# Point defects in crystals that contain zinc: gap between filled and empty levels and change in volume per atom

The gap between filled and empty levels and change in volume per atom of 6 point defects in crystals that contain zinc follow. They were calculated with the unnamed plane-wave code, using r2SCAN0.

```
crystal,crystal structure,defect,gap between filled and empty levels (eV),change in volume (%)
ZnCu2SiTe4,I-42m,"Hg-doped, cell of 32 atoms",1.8,1.2
Cu2ZnSnS4,I-4,"Ru-doped, cell of 40 atoms",1.8,-0.1
ZnTe,P6_422,"Cd-doped, cell of 24 atoms",2.3,1.6
ZnCdSi2As4,I-4,"Hg-doped, cell of 64 atoms",2.6,0.6
ZnSnO3,R-3,"Ge-doped, cell of 40 atoms",2.8,2.2
ZnS,P6_3mc,"Hg-doped, cell of 32 atoms",4.0,1.7
```

The change in volume per atom and the gap between filled and empty levels tend to rise together. A larger change in volume per atom usually comes with a larger gap between filled and empty levels. Not every pair fits. For Hg-doped ZnCu2SiTe4 the change in volume per atom is 1.2 % and the gap between filled and empty levels is 1.8 eV. For Hg-doped ZnCdSi2As4 they are 0.6 % and 2.6 eV. The gap between filled and empty levels of Hg-doped ZnCu2SiTe4 is smaller, although its change in volume per atom is larger.